For each of 11 crystals of two elements the table gives Fermi velocity and maximum atomic spin moment from r2SCAN calculations run in VASP. Relaxation of the structures had been done earlier, with PBE.

| crystal | mean Fermi velocity (×10⁵ m/s) | max. spin moment of an atom (μB) |
|---|---|---|
| TiIn (WC type) | 3.6 | 0.80 |
| Al2Co (CdI2 type) | 5.3 | 1.04 |
| Mg2Co (CdI2 type) | 5.9 | 1.61 |
| FePd3 (Cu3Au type) | 3.8 | 3.52 |
| Ni3Pt (Cu3Au type) | 2.9 | 0.87 |
| CrSe (wurtzite) | 3.2 | 3.87 |
| CoPd (P-3m1) | 3.9 | 2.05 |
| CoPd (CsCl type) | 4.1 | 2.19 |
| RhRu (CsCl type) | 4.5 | 1.35 |
| FeB (Cmcm) | 3.8 | 1.98 |
| VN (zinc blende) | 2.1 | 1.27 |

A plot of Fermi velocity against maximum atomic spin moment for these crystals would show scatter rather than a trend. The maximum atomic spin moment is largest for CrSe (3.87 μB) and smallest for TiIn (0.80 μB).